For this exercise we calculated the transverse speed of sound, Poisson's ratio and minimum optical phonon frequency of 9 crystals of space group P-6m2 with PET-MAD-S 1.6, using UPET 0.3.1, and collected the results in the table.

| crystal | transverse speed of sound (km/s) | Poisson's ratio | min. optical phonon at Γ (cm⁻¹) |
|---|---|---|---|
| HfPt4Ge | 1.3 | 0.422 | -34.4 |
| MgCuSe2 | 1.8 | 0.388 | 59.7 |
| LaPtSb | 1.7 | 0.351 | 34.7 |
| Ta2SeS | 2.1 | 0.341 | 89.4 |
| CaScSiH | 3.4 | 0.290 | 151.6 |
| Na6BiSb | 1.8 | 0.266 | 35.8 |
| TiTa2CN2 | 3.8 | 0.231 | 86.6 |
| Hf2NbMoN4 | 3.8 | 0.222 | 88.2 |
| TaNb2CN2 | 4.4 | 0.204 | 127.5 |

The transverse speed of sound is highest for TaNb2CN2, at 4.4 km/s, and lowest for HfPt4Ge, at 1.3 km/s. Compare the Poisson's ratio with the transverse speed of sound: where the first is higher, the second is usually lower. Ta2SeS and Na6BiSb go against this. The Poisson's ratio is higher for Ta2SeS (0.341) than for Na6BiSb (0.266), whereas the transverse speed of sound of Ta2SeS, 2.1 km/s, is higher than that of Na6BiSb, 1.8 km/s. Split the table into the 3 crystals that contain nitrogen and the rest. The mean transverse speed of sound is 4.0 km/s in the first group and 2.0 km/s in the second. The phonon frequencies listed here include negative numbers. These should be read as imaginary frequencies, which mean that this form of the structure is not stable.